Calculated values, LDA in CP2K 2026.2: effective hole mass, band gap, volume per atom and density for 9 crystals that contain tin, one row per crystal.

```
crystal	hole mass (mₑ)	band gap (eV)	volume per atom (Å³)	density (g/cm³)
Si7SnC8 (Cm)	0.717	1.77	10.663	4.004
Si4SnC5 (I-4)	0.503	1.60	10.947	4.416
Sn4SeS7 (Cm)	0.546	0.76	21.859	4.927
GeSnC14 (P-4m2)	0.366	2.08	7.294	5.115
SnSe2 (Fdd2)	0.285	1.00	28.644	5.346
SiSnC3 (R3m)	0.455	0.76	11.294	5.376
ZrTiSn2O6 (Fm-3m)	0.336	1.66	12.617	6.219
SnO (Cmce)	0.762	1.13	16.848	6.639
TiSn3O6 (P4/mmm)	0.350	1.15	12.260	6.772
```

On the whole the band gap falls as the volume per atom rises, with some exceptions. Compare SnO and SiSnC3. The volume per atom of SnO is larger (16.848 Å³ against 11.294 Å³), and still its band gap is larger (1.13 eV against 0.76 eV). The 4 crystals that contain carbon have a mean band gap of 1.55 eV, the others one of 1.14 eV.

LDA tends to underestimate volumes a little, and the densities come out a little high as a result.